Table of band gap, mean nearest-neighbour distance and density for crystals of space group P2_1/c

We calculated the band gap, mean nearest-neighbour distance and density of 10 crystals of space group P2_1/c. The method was PBEsol, and the program was GPAW. The results are in the table.

| crystal | band gap (eV) | mean nearest-neighbour distance (Å) | density (g/cm³) |
|---|---|---|---|
| Ag2Te | 0.0 | 2.82 | 8.74 |
| IrBi2 | 0.0 | 2.71 | 13.81 |
| Pd2SiGe | 0.0 | 2.45 | 8.56 |
| IrAs2 | 0.9 | 2.44 | 10.86 |
| RhAs2 | 0.3 | 2.44 | 8.11 |
| Pt2SiGe | 0.0 | 2.44 | 13.08 |
| NiIrGe2 | 0.0 | 2.39 | 11.52 |
| CsBSe3 | 1.6 | 2.36 | 4.50 |
| CoAs2 | 0.2 | 2.31 | 7.66 |
| CuP2 | 0.7 | 2.21 | 4.41 |

Density and band gap tended to move in opposite directions. A higher density usually came with a smaller band gap. Compare IrAs2 with CoAs2. The density of IrAs2 was 10.86 g/cm³, that of CoAs2 was 7.66 g/cm³. The band gap came to 0.9 eV and 0.2 eV. So the band gap of IrAs2 was larger, against the tendency. The 3 crystals that contain germanium had a mean band gap of 0.0 eV. The others averaged 0.5 eV.